This table collects the defect formation energy and gap between filled and empty levels of 8 point defects in crystals that contain zinc. Each value was calculated in VASP with PBEsol.

\begin{tabular}{lrrrr}
\hline
crystal & crystal structure & defect & defect formation energy (eV) & gap between filled and empty levels (eV) \\
\hline
ZnHg2Te2Se & Imm2 & Te interstitial, cell of 31 atoms & 1.13 & 0.000 \\
ZnO & P4\_2/mnm & Zn interstitial, +3\% biaxial strain in the (001) plane, cell of 33 atoms & 5.09 & 0.049 \\
Zn3Hg2S5 & R3m & Hg-on-Zn antisite (site 2 of 3), cell of 30 atoms & 1.25 & 0.285 \\
Zn2Cd2SeS3 & P3m1 & Cd-on-Zn antisite (site 3 of 4), cell of 48 atoms & 0.23 & 0.792 \\
ZnHgS2 & P3m1 & Hg-on-Zn antisite, cell of 36 atoms & 1.17 & 0.326 \\
Zn3CdS4 & P3m1 & Cd-on-Zn antisite (site 1 of 3), cell of 32 atoms & 0.50 & 1.531 \\
Mg4ZnCdO6 & P-3m1 & Cd-on-Mg antisite (site 2 of 2), cell of 48 atoms & 4.12 & 1.778 \\
ZnGeP2 & P-4m2 & Ge vacancy, cell of 31 atoms & 3.92 & 0.000 \\
\hline
\end{tabular}

Here the defect formation energy varies without clear regard to the gap between filled and empty levels. Among these crystals, the Zn interstitial in ZnO has the highest defect formation energy, at 5.09 eV, and the Cd-on-Zn antisite in Zn2Cd2SeS3 the lowest, at 0.23 eV. Of the crystals in the table, 4 contain sulfur. Their mean defect formation energy is 0.79 eV, against 3.56 eV for the others.

Defect energies here refer to neutral defects and to atoms exchanged with the pure elements.